**Table of Fermi velocities for crystals that contain silver**

The Fermi velocities in this table rest on calculations with PBE in FLEUR and cover 10 crystals that contain silver. The mean atomic mass does not come from the calculations. It follows from the formula.

| crystal | mean Fermi velocity (×10⁵ m/s) | mean atomic mass (u) |
|---|---|---|
| InAgSn2 (C2/m) | 10.41 | 115.03 |
| AgSnTeSe (R3m) | 7.98 | 108.29 |
| MgZrTlAg (F-43m) | 4.11 | 106.94 |
| Cu2AgIr (P2/m) | 3.78 | 106.80 |
| AgRu (WC type) | 3.59 | 104.47 |
| InCoAgPd (P3m1) | 2.92 | 97.01 |
| LiCdAg2 (Heusler) | 11.48 | 83.77 |
| TiCoNiAg (P4mm) | 2.60 | 68.34 |
| CuAgO2 (C2/m) | 1.97 | 50.85 |
| CoAgO2 (P4/mmm) | 2.57 | 49.70 |

No crystal here exceeds LiCdAg2 in Fermi velocity (11.48 ×10⁵ m/s), and none falls below CuAgO2 (1.97 ×10⁵ m/s). The table shows a tendency for the Fermi velocity to be higher when the mean atomic mass is higher. MgZrTlAg runs against this trend. Its mean atomic mass is higher than that of LiCdAg2 (106.94 u against 83.77 u), yet its Fermi velocity is lower (4.11 ×10⁵ m/s against 11.48 ×10⁵ m/s). Compare AgSnTeSe and MgZrTlAg. Their mean atomic masses almost agree, 108.29 u against 106.94 u, but their Fermi velocities differ clearly, 7.98 ×10⁵ m/s against 4.11 ×10⁵ m/s. Among the crystals that contain cobalt, 3 in number, the Fermi velocity averages 2.70 ×10⁵ m/s. Among the rest it averages 6.19 ×10⁵ m/s.